This table collects lattice parameter a and formation energy for 9 crystals of space group Pm that contain nitrogen, all obtained from LAK calculations in VASP.

| crystal | a (Å) | formation energy (eV/atom) |
|---|---|---|
| ZnIn2SnN4 | 5.6698 | -0.1386 |
| Sc2ZnSnN4 | 5.4343 | -0.9630 |
| ZnGa2SnN4 | 5.4049 | -0.3777 |
| Ti4Nb2C3N3 | 5.3783 | -1.1618 |
| ScZnAlSnN4 | 5.3782 | -0.8507 |
| Ti4NbRuC3N3 | 5.2945 | -0.9700 |
| Ga2InBN4 | 5.1365 | -0.3354 |
| ScGa2BN4 | 5.0562 | -0.7769 |
| AlGa2BN4 | 4.9202 | -0.8572 |

ZnIn2SnN4 has the largest lattice parameter a in the table, 5.6698 Å, and AlGa2BN4 the smallest, 4.9202 Å. No clear relation between the formation energy and the lattice parameter a is apparent in these data. Mean lattice parameter a: 5.0376 Å for the 3 crystals that contain boron, 5.4267 Å for the rest.